## Band gap and density of crystals that contain strontium

The values of band gap and density below were calculated, not measured. They cover 17 crystals that contain strontium and were obtained with LDA in SIESTA 5.4.2.

| crystal | structure | band gap (eV) | density (g/cm³) |
|---|---|---|---|
| Sr3P2O8 | R-3m | 5.819 | 4.78 |
| SrCdF4 | R-3m | 4.131 | 5.50 |
| Sr2ZrSnO6 | I4/m | 4.012 | 6.06 |
| SrHBr | P4/nmm | 3.487 | 4.64 |
| Sr2ZrHfO6 | P4/mmm | 3.354 | 6.59 |
| Sr2HfSnO6 | P4/m | 3.354 | 7.20 |
| BaSrZr2O6 | Pmm2 | 3.165 | 5.96 |
| BaSrZr2O6 | P4/mmm | 3.141 | 5.93 |
| SrCa3O4 | Pm-3m | 3.086 | 4.02 |
| SrCaO2 | P-6m2 | 2.914 | 4.56 |
| Sr2HfTiO6 | I4/m | 2.745 | 6.72 |
| Sr4SO3 | Pm-3m | 2.475 | 4.67 |
| BaSrO2 | P4/mmm | 1.867 | 5.82 |
| BaSrTi2O6 | R3m | 1.835 | 5.80 |
| Sr4As2O | I4/mmm | 1.096 | 4.72 |
| SrAg3AuSb2 | R3m | 0.000 | 9.39 |
| SrAlS2F | P4/mmm | 0.000 | 3.83 |

The density ranges from 3.83 g/cm³ for SrAlS2F to 9.39 g/cm³ for SrAg3AuSb2. No clear pattern links the density to the band gap in this set. A similar density does not mean a similar band gap. Sr3P2O8 and Sr4As2O have 4.78 g/cm³ and 4.72 g/cm³, but 5.819 eV and 1.096 eV. The 3 crystals that contain hafnium have a mean density of 6.84 g/cm³. The others average 5.41 g/cm³.